Young's modulus and mean nearest-neighbour distance in crystals of space group Imma

For 14 crystals of space group Imma, Young's modulus and mean nearest-neighbour distance were calculated with PET-OMat-S, using UPET 0.3.1. The results are collected below.

```json
[
  {"crystal": "SiGePb", "Young's modulus (GPa)": 43.7, "mean nearest-neighbour distance (Å)": 2.52},
  {"crystal": "YZnSn", "Young's modulus (GPa)": 47.5, "mean nearest-neighbour distance (Å)": 2.96},
  {"crystal": "PdReS4", "Young's modulus (GPa)": 54.0, "mean nearest-neighbour distance (Å)": 2.39},
  {"crystal": "WSnS4", "Young's modulus (GPa)": 56.2, "mean nearest-neighbour distance (Å)": 2.45},
  {"crystal": "PtSnSe4", "Young's modulus (GPa)": 59.0, "mean nearest-neighbour distance (Å)": 2.57},
  {"crystal": "GeSeS", "Young's modulus (GPa)": 59.8, "mean nearest-neighbour distance (Å)": 2.50},
  {"crystal": "AlGaH6", "Young's modulus (GPa)": 64.7, "mean nearest-neighbour distance (Å)": 1.74},
  {"crystal": "YAl4", "Young's modulus (GPa)": 116.1, "mean nearest-neighbour distance (Å)": 2.77},
  {"crystal": "TiVW", "Young's modulus (GPa)": 117.1, "mean nearest-neighbour distance (Å)": 2.71},
  {"crystal": "LuCoRh", "Young's modulus (GPa)": 125.7, "mean nearest-neighbour distance (Å)": 2.65},
  {"crystal": "LiAuIr", "Young's modulus (GPa)": 128.4, "mean nearest-neighbour distance (Å)": 2.69},
  {"crystal": "GdFePt", "Young's modulus (GPa)": 143.5, "mean nearest-neighbour distance (Å)": 2.76},
  {"crystal": "CoCu", "Young's modulus (GPa)": 180.8, "mean nearest-neighbour distance (Å)": 2.51},
  {"crystal": "NbCrN2", "Young's modulus (GPa)": 244.1, "mean nearest-neighbour distance (Å)": 2.11}
]
```

No consistent trend connects the mean nearest-neighbour distances to the Young's moduli in this set. The mean nearest-neighbour distance ranges from 1.74 Å for AlGaH6 to 2.96 Å for YZnSn.